Crystals that contain selenium compared by volume per atom, minimum direct gap and effective electron mass

Here we look at 14 crystals that contain selenium. For each one, the volume per atom, minimum direct gap and effective electron mass were computed with LDA, using SIESTA 5.4.2, and the results are collected in the table.

| crystal | structure | volume per atom (Å³) | minimum direct gap (eV) | electron mass (mₑ) |
|---|---|---|---|---|
| Zn4TeSe2S | P3m1 | 22.7 | 0.39 | 0.108 |
| Mg2CdHg2Se5 | I-4m2 | 27.4 | 0.50 | 0.062 |
| Cd3Te2Se | Imm2 | 31.2 | 0.54 | 0.052 |
| Ga3InSe3S | P3m1 | 24.0 | 0.63 | 0.100 |
| Cd5Se2S3 | R3m | 25.4 | 0.69 | 0.086 |
| AlGaSe3 | Cm | 21.9 | 0.92 | 0.180 |
| ZrPbSeO2 | P4/mmm | 18.2 | 1.07 | 0.124 |
| Zn6Te5Se | P31m | 26.9 | 1.16 | 0.091 |
| ZnSe | R3m | 22.2 | 1.38 | 0.093 |
| MgPbSeS | P3m1 | 29.9 | 1.64 | 0.410 |
| Zn2SeS | Cm | 20.6 | 1.79 | 0.135 |
| LiGeBSe4 | I-4 | 21.9 | 2.00 | 0.552 |
| Zn7SeS6 | Imm2 | 19.0 | 2.04 | 0.159 |
| Na2MgSe2 | Ibam | 24.1 | 2.08 | 0.198 |

In this table, effective electron mass and minimum direct gap tend to move in the same direction, with a larger effective electron mass in most cases pairing with a larger minimum direct gap. The trend breaks for Zn4TeSe2S and Cd5Se2S3: Zn4TeSe2S has a larger effective electron mass (0.108 mₑ, against 0.086 mₑ for Cd5Se2S3), but the minimum direct gap of Zn4TeSe2S is smaller, at 0.39 eV against 0.69 eV. The same kind of deviation appears for AlGaSe3 and ZnSe. Although AlGaSe3 has the larger effective electron mass of the two (0.180 mₑ versus 0.093 mₑ), its minimum direct gap is smaller: 0.92 eV for AlGaSe3 and 1.38 eV for ZnSe. Scanning the minimum direct gap column, you will find the largest value for Na2MgSe2, at 2.08 eV, and the smallest for Zn4TeSe2S, at 0.39 eV. The 3 crystals that contain cadmium have a mean minimum direct gap of 0.58 eV. For the others the mean is 1.37 eV.